The table lists 8 crystals of four elements with their maximum atomic spin moment, effective hole mass and band gap. I calculated all values with PBEsol+U in SIESTA.

\begin{tabular}{lrrrr}
\hline
crystal & structure & max. spin moment of an atom (μB) & hole mass (mₑ) & band gap (eV) \\
\hline
NiSnBi2O6 & R3 & 1.7 & 2.31 & 2.356 \\
ZnCdCu2F8 & I422 & 0.8 & 1.62 & 2.771 \\
ScFeBi2O6 & R3 & 4.2 & 1.37 & 1.999 \\
HfNiBi2O6 & R3 & 1.7 & 1.21 & 2.477 \\
CsKMnF4 & I4mm & 4.7 & 1.12 & 2.992 \\
KMnTlF4 & I4mm & 4.7 & 1.11 & 2.198 \\
KNaMnF4 & I4mm & 4.6 & 1.10 & 2.192 \\
RbKMnF4 & I4mm & 4.6 & 1.09 & 2.724 \\
\hline
\end{tabular}

The band gap is largest for CsKMnF4 and smallest for ScFeBi2O6, at 2.992 eV and 1.999 eV respectively. Sorting by band gap does not bring the maximum atomic spin moment into any recognisable order.

Whether each crystal here can actually be made is beyond what these calculations show. Some exist only on paper.